The table that follows gathers 8 films that contain iridium together with their work function and density of states near the Fermi level. The values are not measured but calculated, with PBEsol as implemented in GPAW 26.7.0.

| crystal | crystal structure | film | work function (eV) | DOS within 0.2 eV of the Fermi level (states/eV per atom) |
|---|---|---|---|---|
| Pd2Ir(010) | Cmmm | 17.4 Å | 5.47 | 1.6 |
| IrRu(11-20) | WC type | 8.1 Å | 4.86 | 1.5 |
| Co2PtIr(001) | – | 9 Å, Ir at the surface | 5.32 | 1.4 |
| Ti2Al3Ir(010) | – | 12 Å, Ir at the surface | 4.21 | 0.8 |
| Rh2Ir3W5(100) | – | 11 Å, Rh at the surface | 4.93 | 0.7 |
| IrRuO4(010) | – | 10 Å, O at the surface | 5.78 | 0.6 |
| Al2CuIr(10-10) | P6_3mc | 7.2 Å | 4.33 | 0.5 |
| Ni3IrSi4(001) | – | 9 Å, Ir at the surface | 4.89 | 0.4 |

The density of states near the Fermi level ranges from 0.4 states/eV per atom for Ni3IrSi4(001) to 1.6 states/eV per atom for Pd2Ir(010). For these crystals, work function and density of states near the Fermi level seem to vary independently of one another. IrRu(11-20) and Ni3IrSi4(001) have nearly the same work function, 4.86 eV and 4.89 eV, but clearly different densities of states near the Fermi level: 1.5 states/eV per atom and 0.4 states/eV per atom.